Data set of crystals of three elements: volume per atom and formation energy

The volume per atom and formation energy listed here for 14 crystals of three elements are calculated values. We obtained them with MACE-MPA-0 in MACE. Keep in mind that the mean atomic mass is fixed by the formula alone and is not a calculated result.

```
crystal  structure  volume per atom (Å³)  mean atomic mass (u)  formation energy (eV/atom)
TiRu2W        Pmma                14.780                 108.5                      -0.296
ZrTaN         P31m                14.710                  95.4                      -1.055
TiAgPd2       Pmmn                15.854                  92.1                      -0.415
Zr3HfN4       Cmmm                12.093                  63.5                      -1.768
MnIrS4      P2_1/c                14.448                  62.6                      -0.446
CuSbS2         R3m                22.970                  62.4                      -0.032
Zr4TaC5     I4/mmm                12.732                  60.6                      -0.841
Hf3SiO8       Pmm2                10.931                  57.6                      -3.281
TiVMn         Imma                13.907                  51.2                      -0.261
Cu3SeO2      P-6m2                13.652                  50.3                      -0.305
LiTaO3        C2/m                12.538                  47.2                      -2.818
Ti3WC4       Pm-3m                10.143                  46.9                      -0.709
V4InC3    P6_3/mmc                11.041                  44.3                      -0.454
FeNiB2      P2_1/c                 7.929                  34.0                      -0.291
```

Of the crystals listed, CuSbS2 has the largest volume per atom (22.970 Å³) and FeNiB2 the smallest (7.929 Å³). As a rule, the mean atomic mass is higher where the volume per atom is larger. This is a tendency, not a strict law. TiVMn and Zr3HfN4 are an example where the tendency fails: the volume per atom of TiVMn is larger (13.907 Å³ against 12.093 Å³), and still its mean atomic mass, 51.2 u, is lower than the 63.5 u found for Zr3HfN4. Compare ZrTaN and MnIrS4. Their volumes per atom, 14.710 Å³ and 14.448 Å³, are close, while their mean atomic masses are not: 95.4 u for ZrTaN, 62.6 u for MnIrS4.